**Crystals of space group I-4: density and extinction coefficient at 589 nm**

Here we collect the density and extinction coefficient at 589 nm of 12 crystals of space group I-4. The values come from calculations with HSE06, run in VASP.

\begin{tabular}{lrr}
\hline
crystal & density (g/cm³) & extinction coefficient at 589 nm \\
\hline
GeCO4 & 3.70 & 0.000 \\
AlGaAg2Se4 & 5.23 & 0.061 \\
MgCuAgSiSe4 & 4.73 & 0.074 \\
Mg2SiSnAs4 & 4.05 & 0.102 \\
CdCu2SiTe4 & 5.69 & 0.446 \\
CuAgHgSiSe4 & 6.11 & 0.331 \\
Zn4SiGeO8 & 4.90 & 0.000 \\
TiGeO4 & 2.38 & 0.000 \\
AlGaAu2Se4 & 6.86 & 0.233 \\
ZnCuAgSiSe4 & 5.25 & 0.133 \\
Sc2CuAgS4 & 3.56 & 0.000 \\
AlGaCu2Se4 & 5.09 & 0.103 \\
\hline
\end{tabular}

AlGaAu2Se4 has the highest density in the table, 6.86 g/cm³. TiGeO4 has the lowest, 2.38 g/cm³. There is a trend between the density and the extinction coefficient at 589 nm. Crystals with a higher density mostly show a higher extinction coefficient at 589 nm. AlGaAg2Se4 and Mg2SiSnAs4 go against this trend. AlGaAg2Se4 has the higher density of the two, 5.23 g/cm³ against 4.05 g/cm³. Yet its extinction coefficient at 589 nm is lower: 0.061 against 0.102. The mean density is 3.66 g/cm³ for the 3 crystals that contain germanium. It is 5.17 g/cm³ for the remaining ones. Along AlGaCu2Se4 5.09 g/cm³, AlGaAg2Se4 5.23 g/cm³, AlGaAu2Se4 6.86 g/cm³, only one element is replaced, each time by the next one down its group. Each step raises the density.